This table contains 9 crystals of space group I4/mmm. Their Young's modulus and volume per atom were computed with PET-OMAD-S in UPET. The column of mean atomic mass is taken from the formulae and does not depend on the calculations.

| crystal | mean atomic mass (u) | Young's modulus (GPa) | volume per atom (Å³) |
|---|---|---|---|
| Ti2MoN3 | 39 | 312.9 | 9.51 |
| Y2Sc2GaN5 | 41 | 297.8 | 12.29 |
| Y2Sc2InN5 | 45 | 296.5 | 12.78 |
| Al3Mo2 | 55 | 154.9 | 15.15 |
| Ta8Au | 183 | 136.3 | 17.55 |
| LiNi2P2 | 37 | 113.8 | 12.65 |
| Na2HgO2 | 56 | 69.6 | 15.44 |
| Pb3SeS2 | 127 | 62.0 | 26.64 |
| Cd3SnTe4 | 121 | 60.5 | 27.76 |

The Young's modulus ranges from 60.5 GPa for Cd3SnTe4 to 312.9 GPa for Ti2MoN3. Crystals with a larger volume per atom tend to have a lower Young's modulus. One departure is seen for Al3Mo2, whose volume per atom of 15.15 Å³ is larger than the 12.65 Å³ of LiNi2P2, while its Young's modulus of 154.9 GPa is higher than the 113.8 GPa of LiNi2P2. Crystals that contain nitrogen, 3 in number, average 302.4 GPa in Young's modulus, while the remaining crystals average 99.5 GPa. Y2Sc2InN5 and LiNi2P2 have nearly the same volume per atom (12.78 Å³ and 12.65 Å³), but clearly different values of Young's modulus (296.5 GPa and 113.8 GPa).